This table contains calculated values of the refractive index at 193 nm, band gap, onset of strong absorption and reflectance at 589 nm for 6 crystals that contain germanium. The calculations were made with mBJ in VASP 6.6.1. The crystal structures were relaxed with HSE06 before these calculations.

```
crystal	structure	refractive index at 193 nm	band gap (eV)	onset of absorption above 10 per μm (eV)	reflectance at 589 nm (%)
Mg3BeGe4P8	C2	1.92	1.831	2.8	27.05
MgBeGe2P4	I-4	2.03	1.959	2.8	27.68
MgGeP2	I-42d	1.87	2.273	2.9	25.69
GeSiO3	cubic perovskite	2.38	3.317	4.1	17.42
Sc2Ge2O7	C2/m	2.42	5.830	6.3	7.60
GeCO4	I-4	1.72	7.502	8.2	4.85
```

The mean onset of strong absorption is 6.2 eV for the 3 crystals that contain oxygen and 2.8 eV for all others in the table. Crystals with a larger band gap tend to have a higher onset of strong absorption as well.